### Band gaps across crystals of space group Fmm2

Below are band gaps of 8 crystals of space group Fmm2. None of the values is measured. They were computed in SIESTA 5.4.2 with LDA. All crystal structures come from an earlier relaxation with PBE+D3(BJ). Unlike the other columns, the mean atomic mass is taken from the formula.

| crystal | band gap (eV) | mean atomic mass (u) |
|---|---|---|
| Zr2TiSnN4Cl4 | 1.202 | 46 |
| Cu2SnP2Cl2 | 0.000 | 54 |
| AlB4P5 | 0.249 | 23 |
| Cu2PbP2Cl2 | 0.000 | 67 |
| TiCu2P2Cl2 | 0.165 | 44 |
| AlB4As5 | 0.000 | 44 |
| Cu2SiP2Cl2 | 0.355 | 41 |
| AlB4N5 | 2.735 | 14 |

Down one group: AlB4N5 2.735 eV, AlB4P5 0.249 eV, AlB4As5 0.000 eV. The band gap falls at each step. The band gap and the mean atomic mass tend to move in opposite directions. Crystals with a larger band gap mostly have a lower mean atomic mass. Zr2TiSnN4Cl4 goes against this trend. Its band gap is larger than that of AlB4P5, 1.202 eV against 0.249 eV. Yet its mean atomic mass is higher, 46 u against 23 u. The 5 crystals that contain phosphorus have a mean band gap of 0.154 eV. The others average 1.312 eV.

Measured band gaps are usually larger than those from LDA. Whether each crystal can be made is not shown here. Some are purely hypothetical.